In this exercise we examine 14 films with (0001) faces that contain gallium. The table reports their density of states near the Fermi level and work function, each calculated with PBEsol as implemented in VASP.

```
crystal          crystal structure                     film  DOS within 0.2 eV of the Fermi level (states/eV per atom)  work function (eV)
GaCo3(0001)               P6_3/mmc                    6.1 Å                                                       1.29                4.93
GaRu3(0001)               P6_3/mmc                    6.5 Å                                                       1.27                4.90
Ga10Sn3C2(0001)                  –  12 Å, Sn at the surface                                                       0.48                4.76
Ga2Pt2Ge(0001)                   –  10 Å, Ge at the surface                                                       0.48                4.54
Ga(0001)                         –  12 Å, Ga at the surface                                                       0.47                4.50
GaInAu2Ge(0001)                  –  13 Å, Ge at the surface                                                       0.45                4.35
Li3Ga2(0001)                  R-3m                   13.8 Å                                                       0.41                4.34
ZnAlGa(0001)                  R-3m                   20.6 Å                                                       0.32                4.26
VGaSb(0001)                 P3_112                    9.3 Å                                                       0.82                4.21
Ga2InAu2(0001)            P6_3/mmc                   19.3 Å                                                       0.38                4.20
AlGaInAu2(0001)                  –  13 Å, Al at the surface                                                       0.37                4.17
AlGa2Pt2(0001)                   –  10 Å, Al at the surface                                                       0.19                4.16
Ga4In2Au3(0001)              P-3m1                   10.8 Å                                                       0.36                4.05
Ga10In3C2(0001)                  –  12 Å, In at the surface                                                       0.33                3.60
```

A general tendency may be observed here: the higher the density of states near the Fermi level, the larger, as a rule, the work function. The tendency does not hold in every case. Compare VGaSb(0001) and Ga(0001): the former has the higher density of states near the Fermi level (0.82 states/eV per atom against 0.47 states/eV per atom), but its work function is smaller (4.21 eV against 4.50 eV). For the 3 crystals that contain aluminium, the mean density of states near the Fermi level amounts to 0.29 states/eV per atom, compared with 0.61 states/eV per atom for the remainder of the table.